Using VASP 6.6.1 and PBEsol, I worked out the work function, mean nearest-neighbour distance, surface energy and density of states near the Fermi level of 10 films with (001) faces that contain sulfur. The results are gathered in the table.

```
crystal      crystal structure    film  work function (eV)  mean nearest-neighbour distance (Å)  surface energy (J/m²)  DOS within 0.2 eV of the Fermi level (states/eV per atom)
NiS2(001)                 Pa-3   5.5 Å               5.077                                2.161                   0.36                                                        0.5
PtS2(001)                 Pnnm   5.5 Å               5.076                                2.171                   0.49                                                        0.6
CoS2(001)                 Pa-3   8.1 Å               4.873                                2.171                   0.54                                                        0.5
NiS(001)             rock salt  18.6 Å               5.186                                2.199                   0.47                                                        0.8
V4GaS8(001)              F-43m   9.6 Å               5.237                                2.262                   0.39                                                        0.5
VS(001)                   Pnma  11.4 Å               4.525                                2.271                   1.28                                                        0.9
Pd4S(001)              P-42_1c  11.1 Å               4.787                                2.299                   1.56                                                        0.6
NiSbS(001)               P2_13   8.8 Å               4.602                                2.332                   0.62                                                        0.4
NbPS(001)                 Immm   6.0 Å               5.008                                2.420                   1.57                                                        0.5
LaS(001)             rock salt   5.8 Å               2.365                                2.873                   0.66                                                        0.4
```

- Crystals with a larger mean nearest-neighbour distance mostly turn out to have a higher surface energy as well.
- The tendency does not hold for V4GaS8(001) compared with CoS2(001). Although the mean nearest-neighbour distance of V4GaS8(001) is larger (2.262 Å against 2.171 Å), its surface energy, 0.39 J/m², is lower than the 0.54 J/m² of CoS2(001).
- For V4GaS8(001) and VS(001), the mean nearest-neighbour distances of 2.262 Å and 2.271 Å are practically the same, while the surface energies of 0.39 J/m² and 1.28 J/m² differ clearly.